### Formation energy, density and mean nearest-neighbour distance for a set of crystals that contain vanadium

We report calculated formation energy, density and mean nearest-neighbour distance for 17 crystals that contain vanadium. Calculations used r2SCAN in the unnamed code.

```
crystal        structure  formation energy (eV/atom)  density (g/cm³)  mean nearest-neighbour distance (Å)
VMnZn               Ama2                       0.223              7.5                                 2.30
VAg4                C2/m                       0.185              9.4                                 2.84
ZrV2         cubic Laves                       0.080              6.5                                 2.74
Ti5V               P-62m                       0.077              4.8                                 2.80
HfV2         cubic Laves                       0.063              9.6                                 2.73
VCu3              P4/mmm                       0.062              8.5                                 2.51
V2Mo         cubic Laves                       0.005              7.7                                 2.61
ZrTaV4              Pmma                      -0.008              8.4                                 2.64
V8Au              I4/mmm                      -0.068              8.2                                 2.54
Ta3Nb4VC6N2           Cm                      -0.522             10.0                                 2.19
Ta3VC2              P3m1                      -0.660             13.0                                 2.14
V2W3N5             P-6m2                      -0.699             12.6                                 2.13
Hf4VC5              R-3m                      -0.972             11.7                                 2.26
ZrV2CN2             P3m1                      -1.085              6.5                                 2.11
Zr3Hf2VN6             C2                      -1.769              9.3                                 2.23
V2BiSbO8            P422                      -1.988              6.3                                 1.85
MgV2O6              Amm2                      -2.595              2.8                                 1.75
```

A larger mean nearest-neighbour distance is mostly accompanied by a higher formation energy. HfV2 deviates from this trend: its mean nearest-neighbour distance (2.73 Å) exceeds that of VMnZn (2.30 Å), yet its formation energy (0.063 eV/atom) is lower than that of VMnZn (0.223 eV/atom). Zr3Hf2VN6 and V2W3N5 also depart from the trend. Zr3Hf2VN6 has the larger mean nearest-neighbour distance (2.23 Å against 2.13 Å), but its formation energy is lower than that of V2W3N5 (-1.769 eV/atom against -0.699 eV/atom). It is not established by these calculations that all listed crystals can be synthesised, and some of them exist only as models.